### Point defects in crystals that contain silicon: distance to the site's neighbours and change in volume per atom

This table covers 10 point defects in crystals that contain silicon. For each, it gives the distance to the site's neighbours and change in volume per atom. We calculated them with PET-MAD-S 1.6 in UPET 0.3.1.

<table>
<tr><th>crystal</th><th>crystal structure</th><th>defect</th><th>mean distance to neighbours (Å)</th><th>change in volume (%)</th></tr>
<tr><td>SiSn</td><td>I-4m2</td><td>16.7% B</td><td>2.1274</td><td>−7.3</td></tr>
<tr><td>Si3C</td><td>Imm2</td><td>1.85% B</td><td>1.6863</td><td>−1.3</td></tr>
<tr><td>Si4Ge5Sn</td><td>Imm2</td><td>P-doped, cell of 30 atoms</td><td>2.3643</td><td>−0.9</td></tr>
<tr><td>Si3Sn</td><td>P2/m</td><td>4.17% P</td><td>2.4757</td><td>−0.3</td></tr>
<tr><td>ZrSiC2</td><td>P3m1</td><td>Hf-doped, cell of 32 atoms</td><td>2.1282</td><td>−0.2</td></tr>
<tr><td>SiGeSn2O8</td><td>Imm2</td><td>Sb-doped, cell of 48 atoms</td><td>1.9798</td><td>−0.2</td></tr>
<tr><td>Ti3Pt3Si2Ge</td><td>P-6</td><td>Zr-doped, cell of 27 atoms</td><td>3.0106</td><td>1.3</td></tr>
<tr><td>TiTaSi4</td><td>F222</td><td>16.7% Zr</td><td>2.7342</td><td>1.4</td></tr>
<tr><td>CoNi4Si10</td><td>I4/mmm</td><td>5% As</td><td>2.5663</td><td>1.4</td></tr>
<tr><td>Si7Ge3</td><td>C2</td><td>In-doped, cell of 30 atoms</td><td>2.5459</td><td>1.8</td></tr>
</table>

In most cases, a larger distance to the site's neighbours comes with a larger change in volume per atom. Zr-doped Ti3Pt3Si2Ge and In-doped Si7Ge3 break the pattern. The distance to the site's neighbours is 3.0106 Å for Zr-doped Ti3Pt3Si2Ge and 2.5459 Å for In-doped Si7Ge3. The change in volume per atom is 1.3 % for Zr-doped Ti3Pt3Si2Ge and 1.8 % for In-doped Si7Ge3, so that of Zr-doped Ti3Pt3Si2Ge is smaller.

P-doped Si4Ge5Sn likewise goes against the tendency when set beside Sb-doped SiGeSn2O8. Its distance to the site's neighbours of 2.3643 Å exceeds the 1.9798 Å of Sb-doped SiGeSn2O8. However, the change in volume per atom of P-doped Si4Ge5Sn is smaller: −0.9 %, against −0.2 % for Sb-doped SiGeSn2O8. The distance to the site's neighbours is largest for Zr-doped Ti3Pt3Si2Ge, at 3.0106 Å. It is smallest for Si3C with 1.85% B, at 1.6863 Å.